The following table contains calculated values of the effective electron mass, effective hole mass and minimum direct gap for 11 crystals that contain zinc. The calculations were performed in VASP with mBJ. The calculations were performed on structures that had been relaxed beforehand with PBE.

| crystal | electron mass (mₑ) | hole mass (mₑ) | minimum direct gap (eV) |
|---|---|---|---|
| ZnAg2O2 (P2_1/c) | 0.33 | 0.9 | 0.6 |
| Zn2PbO4 (spinel) | 0.25 | 2.2 | 0.7 |
| Zn2TeSe (P3m1) | 0.20 | 0.4 | 1.7 |
| Zn6CdO7 (Imm2) | 0.32 | 0.9 | 2.1 |
| Zn4CdSe4S (Imm2) | 0.20 | 0.4 | 2.6 |
| MgZn6O7 (Imm2) | 0.35 | 1.1 | 2.7 |
| Mg2Zn4Se5S (P3m1) | 0.24 | 0.6 | 2.9 |
| Mg2Zn3O5 (R3m) | 0.39 | 1.4 | 3.1 |
| Mg4Zn3O7 (R3m) | 0.46 | 1.6 | 4.0 |
| ZnSiN2 (Pna2_1) | 0.35 | 1.4 | 4.6 |
| ZnCO3 (R-3c) | 0.87 | 2.1 | 6.7 |

As a rule, though not without exceptions, the crystals with the larger effective hole mass are also those with the larger effective electron mass. This does not hold for Zn2PbO4 and MgZn6O7. The effective hole mass is 2.2 mₑ for Zn2PbO4 and 1.1 mₑ for MgZn6O7, whereas the effective electron mass is 0.25 mₑ for Zn2PbO4 and 0.35 mₑ for MgZn6O7, so that the effective electron mass of Zn2PbO4 is smaller. For the 3 crystals in the table that contain selenium, the mean effective hole mass amounts to 0.5 mₑ. The remaining crystals average 1.4 mₑ.